For 9 crystals that contain tellurium the table gives formation energy, mean nearest-neighbour distance and effective hole mass, each value calculated at the rVV10 level with the unnamed plane-wave code.

```
crystal	structure	formation energy (eV/atom)	mean nearest-neighbour distance (Å)	hole mass (mₑ)
Sc2SnTe4	R-3m	-0.88	2.99	0.5
ScSbTe2Se	R3m	-0.68	2.89	0.2
GeSn2Pb5Te2Se6	Cm	-0.42	2.85	0.4
Sc4Te5Se	Cm	-1.10	2.82	0.5
Ge6Sn2Te3Se5	Pm	-0.23	2.71	0.3
Ge2Sn2Te3S3	P2_1	-0.29	2.48	0.7
Al4Si4Te3S	Pm	-0.35	2.47	0.4
SiTeS	Ima2	-0.32	2.30	0.9
TeH6C8	P2_1	0.00	1.23	2.9
```

Of all the crystals here, the formation energy is highest for TeH6C8 (0.00 eV/atom) and lowest for Sc4Te5Se (-1.10 eV/atom). On the whole, the larger the mean nearest-neighbour distance, the lower the formation energy, as a rule rather than without fail.

An exception is ScSbTe2Se: its mean nearest-neighbour distance is larger than that of Sc4Te5Se (2.89 Å against 2.82 Å), yet its formation energy is higher (-0.68 eV/atom against -1.10 eV/atom). Of the crystals here, 3 contain scandium. Their mean formation energy is -0.89 eV/atom, against -0.27 eV/atom for the others.